### Crystals of two elements compared by volume per atom, minimum direct gap and density

The volume per atom, minimum direct gap and density shown here were calculated for 13 crystals of two elements with GPAW 26.7.0 at the PBEsol+D3 level. The mean atomic mass is not a calculated result. It follows from the chemical formula.

| crystal | structure | volume per atom (Å³) | minimum direct gap (eV) | mean atomic mass (u) | density (g/cm³) |
|---|---|---|---|---|---|
| InSe | R3m | 27.8 | 0.29 | 97 | 5.795 |
| InTe | P6_3/mmc | 33.9 | 0.31 | 121 | 5.941 |
| SnO2 | rutile | 12.0 | 1.10 | 50 | 6.946 |
| ZnTe | P6_3mc | 27.0 | 1.42 | 96 | 5.934 |
| ZnTe | wurtzite | 27.0 | 1.46 | 96 | 5.936 |
| GaO | I4/mmm | 13.8 | 1.46 | 43 | 5.141 |
| GaN | wurtzite | 11.7 | 1.81 | 42 | 5.944 |
| SiC | P6_3mc | 10.3 | 3.24 | 20 | 3.221 |
| ZnCl2 | Pnnm | 19.6 | 3.29 | 45 | 3.855 |
| La2O3 | P-3m1 | 15.8 | 3.87 | 65 | 6.865 |
| LiBr | wurtzite | 23.7 | 4.83 | 43 | 3.045 |
| KF | rock salt | 18.3 | 6.26 | 29 | 2.640 |
| MgF2 | rutile | 10.9 | 6.96 | 21 | 3.178 |

The largest minimum direct gap belongs to MgF2 with 6.96 eV, the smallest minimum direct gap to InSe with 0.29 eV. For most crystals, the higher the mean atomic mass, the smaller the minimum direct gap. The trend does not always hold. La2O3 has a higher mean atomic mass than GaO (65 u against 43 u), yet its minimum direct gap is larger: 3.87 eV compared with 1.46 eV. Averaged over the 3 crystals that contain tellurium, the minimum direct gap is 1.06 eV. For the remaining crystals it is 3.31 eV.